# Results for crystals of four elements: effective hole mass, minimum direct gap and effective electron mass

The table lists 18 crystals of four elements with their effective hole mass, minimum direct gap and effective electron mass, all calculated with optB88-vdW in CP2K. All structures used here come from an earlier relaxation with PBEsol.

| crystal | hole mass (mₑ) | minimum direct gap (eV) | electron mass (mₑ) |
|---|---|---|---|
| AlGa4As3P2 (R3m) | 0.153 | 0.8 | 0.08 |
| Cs2Pb2Br3Cl3 (P-4m2) | 0.158 | 1.7 | 0.23 |
| Al7GaSb4As4 (Cm) | 0.200 | 0.5 | 0.12 |
| ZnCd4Se3S2 (Imm2) | 0.223 | 0.8 | 0.08 |
| Mg2Cd4Te3Se3 (P3m1) | 0.265 | 0.5 | 0.09 |
| MgCd3Se3S (R3m) | 0.274 | 0.9 | 0.10 |
| Cs2AgAuCl6 (I4/mmm) | 0.360 | 0.6 | 0.29 |
| Mg2Zn3Se2S3 (R3m) | 0.410 | 1.9 | 0.17 |
| YSc2InN4 (R-3m) | 0.416 | 1.6 | 0.40 |
| Mg3Cd5SeS7 (P3m1) | 0.448 | 1.2 | 0.17 |
| YScGa2N4 (R3m) | 0.525 | 1.1 | 0.32 |
| Al2In3BN6 (Cm) | 0.575 | 1.0 | 0.18 |
| YAlGa2N4 (R3m) | 0.670 | 1.4 | 0.33 |
| SrSc2HfO6 (Imm2) | 1.212 | 3.9 | 1.41 |
| Li6HS2Br (C2) | 1.376 | 4.0 | 0.49 |
| TaNbAg2O6 (R-3) | 1.839 | 1.5 | 0.46 |
| KAlSiO4 (P6_3) | 1.975 | 4.6 | 0.49 |
| LaTa2AgO7 (I-4m2) | 4.016 | 1.3 | 0.50 |

Sorting by effective electron mass roughly sorts by minimum direct gap as well, in the same direction. This does not hold for LaTa2AgO7 against Mg2Zn3Se2S3. With 0.50 mₑ its effective electron mass is larger than the 0.17 mₑ of Mg2Zn3Se2S3, but its minimum direct gap is smaller: 1.3 eV compared with 1.9 eV. A further case is Cs2AgAuCl6 compared with Mg3Cd5SeS7. Although Cs2AgAuCl6 has the larger effective electron mass of the two, at 0.29 mₑ against 0.17 mₑ, it shows the smaller minimum direct gap, 0.6 eV against 1.2 eV.

Whether every crystal listed here can actually be made is not something these calculations tell us. Some are known only on paper.